# Product of resistivity and mean free path and basal-plane phonon-limited resistivity at 300 K of crystals that contain nickel

For 10 crystals that contain nickel, we calculated product of resistivity and mean free path and basal-plane phonon-limited resistivity at 300 K with PBEsol in the unnamed plane-wave code. The results are in the table.

```
crystal,resistivity × mean free path (×10⁻¹⁶ Ω m²),basal-plane phonon-limited resistivity at 300 K (μΩ cm)
In4NiCu (P4/mmm),9.9,4.9
NiCuSn2 (P-3m1),9.4,5.6
In4NiPd (P4/mmm),9.5,5.6
Al2Ni (P-3m1),9.8,7.2
Al3NiIrRu (P3m1),13.5,9.0
NiRu5 (P-6m2),5.5,9.4
NiW (P4/mmm),6.5,12.3
NiAuPdSn (P3m1),12.1,14.4
Ti2NiW (P4/mmm),8.8,22.1
NiS (NiAs type),10.4,52.3
```

Al3NiIrRu has the largest product of resistivity and mean free path, at 13.5 ×10⁻¹⁶ Ω m². NiRu5 has the smallest product of resistivity and mean free path, at 5.5 ×10⁻¹⁶ Ω m². In this set, the product of resistivity and mean free path does not follow the basal-plane phonon-limited resistivity at 300 K in any clear way.